### Data on crystals of space group P3m1 that contain tellurium: mean nearest-neighbour distance and density

For 8 crystals of space group P3m1 that contain tellurium, the mean nearest-neighbour distance and density given here were obtained from PBEsol calculations carried out with VASP 6.6.1. The mean atomic mass is fixed by the formula of each crystal and is therefore not a calculated quantity.

| crystal | mean nearest-neighbour distance (Å) | mean atomic mass (u) | density (g/cm³) |
|---|---|---|---|
| Zn6Te5Se | 2.579 | 92.4 | 5.683 |
| NaLiTe2 | 2.956 | 71.3 | 4.232 |
| Hg4Te2SeS | 2.681 | 146.1 | 7.865 |
| Pb6TeS5 | 2.903 | 127.6 | 6.389 |
| Cd6Te5Se | 2.766 | 116.0 | 5.804 |
| Hg6Te5Se | 2.780 | 160.0 | 7.899 |
| Mn3HgTe2S2 | 2.499 | 85.6 | 5.448 |
| HgPb2Te2Se | 2.885 | 158.2 | 6.684 |

The density is highest for Hg6Te5Se, at 7.899 g/cm³, and lowest for NaLiTe2, at 4.232 g/cm³. There is a general tendency for the mean atomic mass to be higher in crystals whose density is higher. This is not without exceptions. Hg4Te2SeS, whose density of 7.865 g/cm³ is higher than that of HgPb2Te2Se (6.684 g/cm³), has a mean atomic mass of 146.1 u, which is lower than the 158.2 u of HgPb2Te2Se. With a volume per atom of 39.30 Å³, against 30.84 Å³ for Hg4Te2SeS, HgPb2Te2Se ends up less dense even though its atoms are heavier. Density equals mean atomic mass divided by volume per atom, and here the volume wins. Going down the group in the series Zn6Te5Se 5.683 g/cm³, Cd6Te5Se 5.804 g/cm³, Hg6Te5Se 7.899 g/cm³, the density rises at each step.